Calculated maximum shift of a host atom, outward shift of the neighbours and defect formation energy of point defects in crystals that contain indium

Calculations with PBE in VASP 6.6.1 gave the maximum shift of a host atom, outward shift of the neighbours and defect formation energy of 17 point defects in crystals that contain indium. The table below shows the results.

```
crystal	crystal structure	defect	max. shift of a host atom (Å)	mean outward shift of neighbours (Å)	defect formation energy (eV)
Ga2In2SbAs3	Cm	Sb-on-As antisite (site 2 of 3), cell of 32 atoms	0.138	0.13	0.4
AlGa4In3As8	Pm	Al-on-Ga antisite (site 4 of 4), cell of 32 atoms	0.013	-0.01	-0.3
InPS4	I-4	In vacancy, cell of 29 atoms	1.084	0.36	3.9
YSc6InN8	Cmmm	N vacancy (next to 2 In and 4 Sc), cell of 31 atoms	0.127	0.04	2.1
Al2InAs2P	Imm2	Al vacancy (next to 2 As and 2 P), cell of 29 atoms	0.123	-0.08	4.3
InPd5P	P4/mmm	Pd-on-P antisite, cell of 28 atoms	0.135	0.13	3.9
In2CuAgS4	I-4	Ag-on-Cu antisite, cell of 32 atoms	0.195	0.19	0.3
Al3In2Sb5	R3m	In-on-Al antisite (site 1 of 3), cell of 30 atoms	0.144	0.13	0.1
Sc6AlInN8	P2/m	Sc vacancy (site 1 of 4), cell of 31 atoms	0.134	0.13	9.1
In2BiSbTe6	–	In vacancy (site 2 of 2), sheet, cell of 19 atoms	2.587	-0.46	1.4
AlGaInAs3	P3m1	In-on-Ga antisite, cell of 24 atoms	0.145	0.12	0.2
Nb6InSn	Pm-3	In vacancy, cell of 31 atoms	0.066	-0.06	3.4
In2SbAs	P3m1	Sb-on-As antisite, cell of 36 atoms	0.143	0.13	0.2
InAgAu3	P3m1	In-on-Au antisite (next to 3 Ag, 6 Au and 2 In), cell of 30 atoms	0.111	0.03	0.0
AlInP2	R3m	P-on-Al antisite, cell of 28 atoms	0.164	0.04	2.8
In4AsN3	P-43m	As-on-In antisite, cell of 32 atoms	0.340	-0.29	0.7
Al3In2SbAs4	Cm	Al vacancy (site 1 of 3), cell of 29 atoms	2.186	-0.49	1.9
```

The defect formation energy does not follow the maximum shift of a host atom in any clear way here. The table holds 3 crystals that contain nitrogen. The mean defect formation energy is 4.0 eV for these and 1.6 eV for the rest. The lowest defect formation energy is found for the Al-on-Ga antisite in AlGa4In3As8, with -0.3 eV. The highest is found for the Sc vacancy in Sc6AlInN8, with 9.1 eV. With a maximum shift of a host atom of 0.135 Å, the Pd-on-P antisite in InPd5P is close to the Sc vacancy in Sc6AlInN8 at 0.134 Å. Yet the defect formation energy of the Pd-on-P antisite in InPd5P is 3.9 eV, against 9.1 eV for the Sc vacancy in Sc6AlInN8.

All defects here are neutral, and their energies refer to atoms exchanged with the pure elements.